This table covers 8 vanadium vacancies. Its columns give the maximum atomic spin moment, maximum shift of a host atom and outward shift of the neighbours, computed with PBEsol using VASP.

```
crystal    crystal structure                                                               defect  max. spin moment of an atom (μB)  max. shift of a host atom (Å)  mean outward shift of neighbours (Å)
Li2VO2                  C2/m                                          V vacancy, cell of 29 atoms                             2.326                          1.407                                  0.06
V3Ga3N8                   Pm                            V vacancy (site 1 of 3), cell of 27 atoms                             0.231                          1.157                                  0.38
TaV2SbO10                 P4                                          V vacancy, cell of 27 atoms                             1.081                          0.663                                 -0.26
VAlHN2                 P-6m2  V vacancy, +2% biaxial strain in the (0001) plane, cell of 34 atoms                             0.000                          0.477                                  0.36
HfVO4                   Cmmm                                          V vacancy, cell of 23 atoms                             0.000                          0.336                                  0.19
TiVO4                   Cmmm                                          V vacancy, cell of 23 atoms                             0.000                          0.225                                  0.15
NbV2WO8                 Cmm2                            V vacancy (site 1 of 2), cell of 23 atoms                             1.454                          0.177                                  0.12
TiNb2VN4               P-3m1                                          V vacancy, cell of 31 atoms                             0.636                          0.115                                  0.07
```

Put the outward shift of the neighbours next to the maximum atomic spin moment. Where the outward shift of the neighbours is larger, the maximum atomic spin moment is mostly smaller. Compare the V vacancy in V3Ga3N8 with the V vacancy in HfVO4. The outward shift of the neighbours is 0.38 Å for the V vacancy in V3Ga3N8 and 0.19 Å for the V vacancy in HfVO4. The maximum atomic spin moment is 0.231 μB for the V vacancy in V3Ga3N8 and 0.000 μB for the V vacancy in HfVO4. So here the trend breaks, since the maximum atomic spin moment of the V vacancy in V3Ga3N8 is larger. Group the crystals. The 5 that contain oxygen have a mean outward shift of the neighbours of 0.05 Å. The remaining ones have a mean of 0.27 Å.